The table contains 18 films with (100) faces. For each crystal it shows the mean nearest-neighbour distance and density of states near the Fermi level, calculated with PBE in SIESTA.

\begin{tabular}{lrrrr}
\hline
crystal & crystal structure & film & mean nearest-neighbour distance (Å) & DOS within 0.2 eV of the Fermi level (states/eV per atom) \\
\hline
Ba4Sr(100) & I4/m & 16.2 Å & 4.1005 & 0.902 \\
Al3Sn(100) & I4/mmm & 8.5 Å & 2.8907 & 0.487 \\
ZrPtGe2(100) & Pmn2\_1 & 8.2 Å & 2.6324 & 0.523 \\
W3Mo2(100) & C2/m & 6.5 Å & 2.6231 & 1.017 \\
SrPd2As2(100) & I4/mmm & 4.4 Å & 2.6165 & 0.490 \\
NbMo2(100) & Fmmm & 8.0 Å & 2.5882 & 1.056 \\
TiCu(100) & P4/nmm & 4.7 Å & 2.5852 & 1.161 \\
TaNbAsP(100) & Imm2 & 10.2 Å & 2.5117 & 0.497 \\
TiSi2(100) & Fddd & 6.0 Å & 2.5042 & 0.708 \\
NiGe(100) & – & 8 Å, Ge at the surface & 2.3920 & 0.530 \\
ZrCo2Si2(100) & I4/mmm & 9.3 Å & 2.3608 & 0.929 \\
TiNi4Si2Ge(100) & – & 9 Å, Ti at the surface & 2.3567 & 0.490 \\
HfNi2Si2(100) & I4/mmm & 3.7 Å & 2.3472 & 0.605 \\
VNi4Si2Ge(100) & – & 9 Å, V at the surface & 2.3444 & 0.701 \\
NiIrSi2(100) & Pmn2\_1 & 3.5 Å & 2.2566 & 0.702 \\
TaVN2(100) & Imm2 & 8.5 Å & 2.0768 & 0.681 \\
IrO2(100) & – & 11 Å, O at the surface & 1.9711 & 0.820 \\
TiNbO4(100) & Cmmm & 9.9 Å & 1.9383 & 0.452 \\
\hline
\end{tabular}

There is no clear trend linking the density of states near the Fermi level to the mean nearest-neighbour distance in this set of crystals. Among these crystals, the density of states near the Fermi level ranges from 0.452 states/eV per atom for TiNbO4(100) to 1.161 states/eV per atom for TiCu(100).